Crystals that contain sodium and their mean nearest-neighbour distance, density and formation energy

Below, 12 crystals that contain sodium are listed together with their mean nearest-neighbour distance, density and formation energy. All values were obtained from calculations with PET-OMat-S in UPET 0.3.1.

```
crystal,structure,mean nearest-neighbour distance (Å),density (g/cm³),formation energy (eV/atom)
NaNdMgHg,F-43m,3.260,6.10,-0.1473
KNaSn7,P3m1,3.193,5.29,-0.1157
K4NaAgCl6,Cmmm,2.900,2.36,-1.7886
NaInSe2,R-3m,2.868,4.92,-0.8027
RbNaNbSe2,P3m1,2.865,4.17,-0.6102
NaScZn4As4,P2/m,2.575,5.19,-0.4731
NaLiZnS2,I-4m2,2.567,2.76,-1.0317
NaCu4SeS3,P3m1,2.348,4.71,-0.3631
NaNbN2,R-3m,2.230,4.87,-0.7703
NaPS3,C2/m,2.204,1.98,-0.5931
NaPN2,I-42d,1.843,3.09,-0.7115
Na3As2PH18,P-3m1,1.696,1.95,0.1908
```

A general tendency is observed for the density and the mean nearest-neighbour distance to rise together. One departure is seen for NaNbN2, whose density of 4.87 g/cm³ is higher than the 2.36 g/cm³ of K4NaAgCl6, while its mean nearest-neighbour distance of 2.230 Å is smaller than the 2.900 Å of K4NaAgCl6. For the 3 crystals that contain phosphorus, the mean density amounts to 2.34 g/cm³. For all others it is 4.49 g/cm³.

Calculations of this kind do not show whether all of these crystals can be made, and some of them exist only on paper.